The following table reports the density and density of states near the Fermi level of 15 crystals that contain silicon. All values were computed at the PBEsol level with Quantum ESPRESSO 7.5.

```
crystal         structure  density (g/cm³)  DOS within 0.2 eV of the Fermi level (states/eV per atom)
Ga3Ir4Si            Im-3m             15.4                                                       0.70
TaSiSn             P3_212             10.5                                                       0.43
Pd3PtSi2Ge2            Pm              9.7                                                       0.25
TaWSi4               Cmmm              9.5                                                       0.23
Cu3Pd3Si2            Pmmm              9.2                                                       0.54
Ni3Pd3Si2Ge            Pm              9.1                                                       0.25
Co2Pd2IrSi5          P4mm              9.0                                                       0.58
TaSiC2              P-4m2              7.9                                                       0.51
YAg3Si2            P6/mmm              7.1                                                       0.40
MgScPtSi           P6_3mc              7.0                                                       0.29
LiAuSi2B2           P-3m1              6.0                                                       0.16
TiCr3Si4               R3              5.3                                                       0.69
Si2Sn        antifluorite              4.3                                                       0.59
FeSi          zinc blende              4.2                                                       1.53
Ca2LaSiP             P4mm              2.9                                                       0.17
```

Of all entries, FeSi shows the highest density of states near the Fermi level, 1.53 states/eV per atom, and LiAuSi2B2 the lowest, 0.16 states/eV per atom. The density of states near the Fermi level and the density appear to be unrelated in this table.